# Densities of states near the Fermi level in crystals of space group P3m1

I ran vdW-DF calculations in SIESTA on 10 crystals of space group P3m1 to get their densities of states near the Fermi level. The table gives the results. I used structures relaxed with PBE+D3(BJ) as input for these calculations. The column with mean atomic mass is taken from the formula, not from any calculation.

```
crystal    mean atomic mass (u)  DOS within 0.2 eV of the Fermi level (states/eV per atom)
TaWTe3Se                 137.76                                                       0.62
ReWTe3Se                 138.64                                                       0.56
ReWTeSe3                 122.43                                                       0.54
TaWTeSe3                 121.55                                                       0.47
Ti3Te4Se2                 90.22                                                       0.40
WSnTe3Se                 127.39                                                       0.33
TiWTeSe3                  99.37                                                       0.30
TiSeS                     52.97                                                       0.22
HfTiPtSe6                 99.47                                                       0.19
ZrHf2TeS5                 81.79                                                       0.15
```

In this set the density of states near the Fermi level is lowest for ZrHf2TeS5 (0.15 states/eV per atom) and highest for TaWTe3Se (0.62 states/eV per atom). On the whole, the density of states near the Fermi level is higher where the mean atomic mass is higher. An exception I find is WSnTe3Se, whose mean atomic mass (127.39 u) is higher than that of TaWTeSe3 (121.55 u) while its density of states near the Fermi level (0.33 states/eV per atom) is lower than that of TaWTeSe3 (0.47 states/eV per atom). Averaged over the 6 crystals that contain tungsten, the density of states near the Fermi level is 0.47 states/eV per atom. For the rest it is 0.24 states/eV per atom.